Crystals that contain lead and their calculated elastic constant C44, transverse speed of sound, mean nearest-neighbour distance and shear modulus

The table below lists the elastic constant C44, transverse speed of sound, mean nearest-neighbour distance and shear modulus of 9 crystals that contain lead. All values were calculated with PBEsol in the unnamed code.

| crystal | C44 (GPa) | transverse speed of sound (km/s) | mean nearest-neighbour distance (Å) | shear modulus (GPa) |
|---|---|---|---|---|
| Si4PbC5 (I-4m2) | 167 | 5.1 | 1.93 | 141.31 |
| BaTi2PbO6 (Fm-3m) | 114 | 3.9 | 2.14 | 107.58 |
| MoPb2 (P6_222) | 47 | 1.9 | 2.95 | 46.59 |
| Nb3SnPb2O9 (P-3m1) | 81 | 2.1 | 2.18 | 35.95 |
| FeCo2Pb (Heusler) | 54 | 1.7 | 2.60 | 34.25 |
| ZnPbSeS (P4/mmm) | 22 | 2.0 | 2.75 | 29.41 |
| RbPb2AsBr2 (P-6m2) | 19 | 1.5 | 3.16 | 13.40 |
| YPb3 (Cu3Au type) | 23 | 1.1 | 3.40 | 12.27 |
| WPbSe4 (I4_1/a) | 6 | 1.1 | 2.44 | 8.53 |

In most cases, a higher transverse speed of sound goes together with a smaller mean nearest-neighbour distance. MoPb2 is an exception to this trend: its transverse speed of sound is higher than that of WPbSe4 (1.9 km/s against 1.1 km/s), yet its mean nearest-neighbour distance is larger (2.95 Å against 2.44 Å).